For 8 films that contain hafnium, we calculated the mean nearest-neighbour distance and surface energy with MACE-MPA-0, using MACE. The results are collected in the table below.

| crystal | crystal structure | film | mean nearest-neighbour distance (Å) | surface energy (J/m²) |
|---|---|---|---|---|
| Zr3Hf(0001) | P6_3/mmc | 10.2 Å | 3.0577 | 1.509 |
| ZrHfZn2(110) | P4mm | 8.7 Å | 2.7959 | 1.358 |
| HfGeSe(100) | P4/nmm | 7.4 Å | 2.6718 | 1.141 |
| HfPtSi2(010) | Pmn2_1 | 5.7 Å | 2.5028 | 1.495 |
| HfTiSi2(010) | Pmc2_1 | 5.1 Å | 2.4835 | 2.162 |
| SrHfCO(11-20) | R3m | 5.2 Å | 2.2644 | 1.312 |
| Zr2HfN3(10-10) | P-3m1 | 8.3 Å | 2.1610 | 2.307 |
| ZrHfO4(010) | Pc | 5.2 Å | 2.0218 | 0.849 |

Of all entries, Zr3Hf(0001) has the largest mean nearest-neighbour distance (3.0577 Å), while ZrHfO4(010) has the smallest (2.0218 Å). We see no clear connection between the surface energy and the mean nearest-neighbour distance among these crystals.